**Computed effective electron mass, minimum direct gap and effective hole mass for crystals of space group P3m1**

For 9 crystals of space group P3m1, we calculated the effective electron mass, minimum direct gap and effective hole mass with PBE, using CP2K 2026.2, and the results are collected in the table below. All structures had previously been relaxed with PBEsol, a different method from the one used for the properties. The mean atomic mass listed here is fixed by the formula and is therefore not an outcome of the calculations. Calculations of this kind do not show whether all of these crystals can be made, and some of them exist only on paper.

```
crystal    electron mass (mₑ)  minimum direct gap (eV)  hole mass (mₑ)  mean atomic mass (u)
SiPbC2                   0.40                      0.9            0.36                  64.8
Zn6CdHgS8                0.17                      0.9            0.48                  60.1
Mg3ZnO4                  0.30                      2.1            1.00                  25.3
YScN2                    0.71                      2.0            0.45                  40.5
ZnCdSeS                  0.11                      1.2            0.27                  72.2
YAl3In2N6                0.43                      1.7            0.65                  40.3
GaInN2                   0.06                      0.4            0.16                  53.1
Zn5HgS6                  0.16                      1.0            0.52                  60.0
Ti2SiPbO8                0.76                      1.9            3.43                  38.3
```

Among these crystals, Mg3ZnO4 has the largest minimum direct gap at 2.1 eV, while GaInN2 has the smallest at 0.4 eV. There is a broad tendency for the minimum direct gap to be smaller in crystals whose mean atomic mass is higher. The trend does not hold for ZnCdSeS and GaInN2. Although the mean atomic mass of ZnCdSeS, 72.2 u, is higher than that of GaInN2, 53.1 u, its minimum direct gap is larger, at 1.2 eV against 0.4 eV.